Films that contain phosphorus: surface energy and minimum direct gap from calculation

For 8 films that contain phosphorus, the surface energy and minimum direct gap were calculated with r2SCAN in VASP, and the table gathers the results.

```
crystal            crystal structure   film  surface energy (J/m²)  minimum direct gap (eV)
GaP(110)                 zinc blende  9.6 Å                  0.923                    1.942
Ga2PN(11-20)                    P3m1  5.3 Å                  0.698                    1.561
Al2PN(11-20)                     R3m  8.7 Å                  0.517                    1.376
AlGa3P2N2(010)                    Cm  5.3 Å                  1.088                    1.226
AlGa2In2P5(11-20)                R3m  6.0 Å                  0.844                    0.948
In5Sb3P2(100)                   Imm2  6.6 Å                  0.535                    0.772
Al5As3P2(11-20)                  R3m  5.9 Å                  0.975                    0.655
Ba2TlPCl2(11-20)               P-6m2  6.7 Å                  0.443                    0.308
```

Ba2TlPCl2(11-20) has the smallest minimum direct gap in the set, 0.308 eV, while that of GaP(110) is the largest, at 1.942 eV. Set against each other, the surface energies and minimum direct gaps of these crystals scatter without a clear pattern.